The table lists the ionisation energy and band gap of 9 films with (10-10) faces, calculated with HSE06@PBE in GPAW 26.7.0. All structures were relaxed with PBEsol before these calculations.

| crystal | crystal structure | film | ionisation energy (eV) | band gap (eV) |
|---|---|---|---|---|
| BN(10-10) | wurtzite | 6.6 Å | 6.5 | 5.5 |
| SiO2(10-10) | P3_221 | 11.4 Å | 8.7 | 4.5 |
| ZnS(10-10) | wurtzite | 9.8 Å | 6.8 | 3.5 |
| LiAgCl2(10-10) | R-3m | 6.5 Å | 7.0 | 2.7 |
| Ga3As2P(10-10) | P6_3mc | 3.4 Å | 5.7 | 2.6 |
| ZnTe(10-10) | P6_3mc | 7.4 Å | 5.6 | 2.3 |
| CdSe(10-10) | wurtzite | 7.4 Å | 6.2 | 2.1 |
| CdTe(10-10) | wurtzite | 11.9 Å | 5.7 | 2.0 |
| InP(10-10) | wurtzite | 14.4 Å | 5.5 | 1.6 |

BN(10-10) has the largest band gap (5.5 eV), while InP(10-10) has the smallest band gap (1.6 eV). As a tendency, a higher ionisation energy goes with a larger band gap. For LiAgCl2(10-10) and BN(10-10) the order is different: LiAgCl2(10-10) has the higher ionisation energy (7.0 eV versus 6.5 eV), while its band gap (2.7 eV) is smaller than that of BN(10-10) (5.5 eV).